# Table of Poisson's ratio, effective electron mass and longitudinal speed of sound for crystals of space group Cm

We calculate the Poisson's ratio, effective electron mass and longitudinal speed of sound of 7 crystals of space group Cm with PBE, using the unnamed plane-wave code, and collect the results in the table below.

\begin{tabular}{lrrr}
\hline
crystal & Poisson's ratio & electron mass (mₑ) & longitudinal speed of sound (km/s) \\
\hline
Ca2Mg4As3N & 0.24 & 0.157 & 5.24 \\
Al3GaSbAs2P & 0.25 & 0.114 & 5.43 \\
Al4In2As5P & 0.26 & 0.079 & 5.16 \\
ScGa2N3 & 0.31 & 0.211 & 7.06 \\
ScAlIn4N6 & 0.31 & 0.147 & 6.03 \\
YAlInN3 & 0.33 & 0.344 & 6.33 \\
Cd6Te3Se2S & 0.34 & 0.058 & 3.30 \\
\hline
\end{tabular}

Of all entries, YAlInN3 shows the largest effective electron mass (0.344 mₑ) and Cd6Te3Se2S the smallest (0.058 mₑ). As the longitudinal speed of sound rises, the effective electron mass tends to rise too. The tendency breaks for Al3GaSbAs2P and Ca2Mg4As3N. With 5.43 km/s against 5.24 km/s, the longitudinal speed of sound of Al3GaSbAs2P is higher, yet its effective electron mass (0.114 mₑ) is smaller than that of Ca2Mg4As3N (0.157 mₑ). Averaged over the 4 crystals that contain nitrogen, the effective electron mass comes to 0.215 mₑ. The other crystals give a mean of 0.084 mₑ. Calculations like these leave open whether every crystal in the list can be made, and some of them exist only on paper.